For 9 crystals that contain molybdenum, the density, Young's modulus and transverse speed of sound given below were calculated at the r2SCAN level using VASP.

<table>
<tr><th>crystal</th><th>structure</th><th>density (g/cm³)</th><th>Young's modulus (GPa)</th><th>transverse speed of sound (km/s)</th></tr>
<tr><td>AgPtW3Mo3</td><td>Pmmm</td><td>15.114</td><td>293</td><td>2.707</td></tr>
<tr><td>NbMoN2</td><td>P-6m2</td><td>8.590</td><td>494</td><td>4.770</td></tr>
<tr><td>TlMo3N</td><td>Pm-3m</td><td>11.489</td><td>317</td><td>3.279</td></tr>
<tr><td>Ba2MnMoO6</td><td>Fm-3m</td><td>6.314</td><td>175</td><td>3.279</td></tr>
<tr><td>MoP</td><td>Pnma</td><td>7.247</td><td>301</td><td>4.070</td></tr>
<tr><td>VMo3</td><td>Fm-3m</td><td>9.346</td><td>284</td><td>3.395</td></tr>
<tr><td>Al10WMo</td><td>P312</td><td>5.042</td><td>258</td><td>4.642</td></tr>
<tr><td>MoB3</td><td>R-3m</td><td>5.815</td><td>546</td><td>6.320</td></tr>
<tr><td>VNi4Mo</td><td>Pmmm</td><td>9.097</td><td>250</td><td>3.216</td></tr>
</table>

- Crystals with a higher transverse speed of sound tend to have a lower density.
- NbMoN2 and Ba2MnMoO6 run against this tendency. The transverse speed of sound of NbMoN2 is higher (4.770 km/s against 3.279 km/s), yet its density is higher (8.590 g/cm³ against 6.314 g/cm³).
- In terms of transverse speed of sound, MoB3 (6.320 km/s) and AgPtW3Mo3 (2.707 km/s) mark the two ends of the range.